**Change in volume per atom and distance to the site's neighbours across point defects in crystals that contain tellurium, calculated values**

For 11 point defects in crystals that contain tellurium I calculated the change in volume per atom and distance to the site's neighbours with PET-OMat-S+D3(BJ) in UPET. The results are in the table that follows.

| crystal | crystal structure | defect | change in volume (%) | mean distance to neighbours (Å) |
|---|---|---|---|---|
| W4TeS7 | P3m1 | Sc-doped, cell of 36 atoms | 1.0 | 2.5053 |
| BiSb3Te6 | P1 | I-doped, cell of 30 atoms | 0.4 | 3.3164 |
| W2Mo2TeSe7 | Cm | Bi-doped, cell of 48 atoms | 0.2 | 2.8620 |
| Mo2TeSeS2 | P3m1 | I-doped, cell of 24 atoms | 0.1 | 2.7242 |
| BiSbTe2Se | R3m | 14.3% As | 0.0 | 2.9617 |
| CsGdCdTe3 | Cmcm | Sb-doped, cell of 36 atoms | −0.2 | 2.9947 |
| BiSb3Te4Se2 | R3m | 16.7% Sn | −0.7 | 3.0524 |
| BiTe | P-3m1 | 5.56% Se | −0.7 | 3.2307 |
| Zn3HgTe4 | Amm2 | 25% Sb | −1.2 | 2.6773 |
| Bi2TeSe2 | R-3m | 7.14% As | −1.2 | 2.8583 |
| Sb2TeSeS | R3m | Zn-doped, cell of 35 atoms | −1.7 | 2.3199 |

Knowing the distance to the site's neighbours of a crystal in this set tells me little about its change in volume per atom. Bi-doped W2Mo2TeSe7 and Bi2TeSe2 with 7.14% As have nearly the same distance to the site's neighbours (2.8620 Å and 2.8583 Å) but clearly different changes in volume per atom (0.2 % and −1.2 %). I find the largest change in volume per atom for Sc-doped W4TeS7, 1.0 %, and the smallest change in volume per atom for Zn-doped Sb2TeSeS, −1.7 %.